Calculations with MACE at the MACE-MPA-0 level supply the mean nearest-neighbour distance and surface energy of the 8 films with (010) faces assembled in the table.

| crystal | crystal structure | film | mean nearest-neighbour distance (Å) | surface energy (J/m²) |
|---|---|---|---|---|
| CuAsS(010) | Pnma | 7.7 Å | 2.2604 | 0.278 |
| CuAuSn2(010) | Pnnm | 10.9 Å | 2.6949 | 0.520 |
| Al3Ga2P5(010) | Cm | 7.7 Å | 2.3380 | 0.778 |
| ZrHfO4(010) | Pc | 5.3 Å | 2.0218 | 0.849 |
| FeSb2(010) | Pnnm | 6.4 Å | 2.5451 | 0.850 |
| ScGaN2(010) | Pmmn | 4.5 Å | 2.1303 | 0.860 |
| PtSi(010) | Pnma | 5.5 Å | 2.4121 | 1.410 |
| NiCu3(010) | C2/m | 7.5 Å | 2.4600 | 1.728 |

Of the crystals in the table, CuAuSn2(010) has the largest mean nearest-neighbour distance, at 2.6949 Å, while ZrHfO4(010) has the smallest, at 2.0218 Å. Across the table, the surface energy and the mean nearest-neighbour distance appear largely unrelated. ZrHfO4(010) and FeSb2(010) have nearly the same surface energy, 0.849 J/m² and 0.850 J/m², but clearly different mean nearest-neighbour distances, 2.0218 Å and 2.5451 Å.